Here I report calculated Fermi velocity and density of states near the Fermi level for 11 crystals of two elements. All values come from PBE calculations carried out in Elk 10.4.9.

| crystal | structure | mean Fermi velocity (×10⁵ m/s) | DOS within 0.2 eV of the Fermi level (states/eV per atom) |
|---|---|---|---|
| InBi | NiAs type | 7.749 | 0.632 |
| Ti3Nb | I4/mmm | 2.283 | 1.672 |
| InHg | R-3m | 11.855 | 0.439 |
| ZrAs | NiAs type | 4.162 | 0.605 |
| AgAu | R-3m | 12.935 | 0.276 |
| Cu3Ru | Fm-3m | 1.590 | 1.122 |
| GePb | zinc blende | 7.967 | 0.191 |
| VC | rock salt | 4.649 | 0.568 |
| ZrRh | CsCl type | 5.400 | 0.969 |
| GaIn | R-3m | 13.379 | 0.384 |
| WN | wurtzite | 3.906 | 0.699 |

In terms of Fermi velocity, GaIn (13.379 ×10⁵ m/s) and Cu3Ru (1.590 ×10⁵ m/s) mark the two ends of the set. In general, the Fermi velocity is lower where the density of states near the Fermi level is higher, although the trend is not strict. An exception: InBi has a higher density of states near the Fermi level than VC (0.632 states/eV per atom against 0.568 states/eV per atom), yet its Fermi velocity of 7.749 ×10⁵ m/s is higher than the 4.649 ×10⁵ m/s of VC. Among the crystals, 3 contain indium. Their mean Fermi velocity is 10.994 ×10⁵ m/s, compared with 5.362 ×10⁵ m/s for the others.